Crystals that contain barium: formation energy and volume per atom

The table lists the formation energy and volume per atom of 15 crystals that contain barium, all calculated with PBE in GPAW 26.7.0. With PBE, calculated volumes tend to be slightly too large, so the densities come out slightly too low.

\begin{tabular}{lrrr}
\hline
crystal & structure & formation energy (eV/atom) & volume per atom (Å³) \\
\hline
Ba3Sr3Sn2S2 & P-4m2 & -1.033 & 40.1 \\
Ba2Ge & Pnma & -0.493 & 39.9 \\
BaCd & CsCl type & -0.324 & 38.8 \\
Ba3Sr3Ge2S2 & P-4m2 & -0.845 & 38.8 \\
BaZrAl4Ge4 & P2/m & -0.223 & 22.2 \\
Ba2TaBiO6 & P4/mmm & -2.352 & 16.3 \\
Ba2HfPbO6 & P4/mmm & -2.482 & 15.6 \\
BaZr2PbO6 & Amm2 & -2.880 & 15.0 \\
Ba2ZrTaO6 & Fm-3m & -3.069 & 14.6 \\
Ba2ZrNbO6 & P4/mmm & -3.044 & 14.5 \\
Ba2ZrTiO6 & P4/mmm & -3.165 & 14.1 \\
Ba2HfCrO6 & P4/mmm & -2.760 & 13.7 \\
BaTiSnPbO6 & P4/nmm & -2.209 & 13.5 \\
BaCaTi2O6 & P4mm & -3.063 & 12.9 \\
BaSr2Ti3O9 & P3m1 & -3.098 & 12.7 \\
\hline
\end{tabular}

- Where the volume per atom is larger, the formation energy is usually higher too.
- An exception is Ba3Sr3Sn2S2 against BaZrAl4Ge4: Ba3Sr3Sn2S2 has the larger volume per atom of the two (40.1 Å³ against 22.2 Å³), yet its formation energy of -1.033 eV/atom is lower than that of BaZrAl4Ge4 (-0.223 eV/atom).
- Another exception is BaZr2PbO6 compared with BaTiSnPbO6. Although the volume per atom of BaZr2PbO6 is larger (15.0 Å³ versus 13.5 Å³), its formation energy (-2.880 eV/atom) is lower than that of BaTiSnPbO6 (-2.209 eV/atom).
- The volume per atom ranges from 12.7 Å³ for BaSr2Ti3O9 to 40.1 Å³ for Ba3Sr3Sn2S2.